FLEUR MaX-R8.1 calculations with LDA give the net spin moment per atom and density of states near the Fermi level listed here for 12 films with (100) faces. Before these calculations, each structure was relaxed with PBEsol.

| crystal | crystal structure | film | net moment per atom (μB) | DOS within 0.2 eV of the Fermi level (states/eV per atom) |
|---|---|---|---|---|
| Co3Pd2Ir(100) | – | 8 Å, Ir at the surface | 1.2 | 1.395 |
| SmRuSi(100) | P4/nmm | 4.2 Å | 1.9 | 5.075 |
| FeCo2Ni3(100) | C2/m | 8.0 Å | 1.3 | 1.178 |
| NiPdPt3(100) | – | 8 Å, Ni at the surface | 0.2 | 1.875 |
| EuRh2As2(100) | I4/mmm | 4.0 Å | 1.4 | 1.461 |
| MnAlGe(100) | P4/nmm | 9.6 Å | 0.7 | 0.631 |
| CoPd(100) | – | 8 Å, Pd at the surface | 1.1 | 1.148 |
| MnGaNi2(100) | I4/mmm | 7.5 Å | 1.0 | 0.762 |
| CoNiCu(100) | C2/m | 12.2 Å | 0.7 | 1.186 |
| Fe3Co(100) | Pmma | 7.9 Å | 2.3 | 1.013 |
| AlCo2Pt(100) | I4/mmm | 9.1 Å | 0.6 | 1.266 |
| FeCo(100) | Cmmm | 8.3 Å | 2.1 | 1.149 |

Density of states near the Fermi level ranges from 0.631 states/eV per atom for MnAlGe(100) to 5.075 states/eV per atom for SmRuSi(100). No clear trend links the net spin moment per atom to the density of states near the Fermi level in these crystals.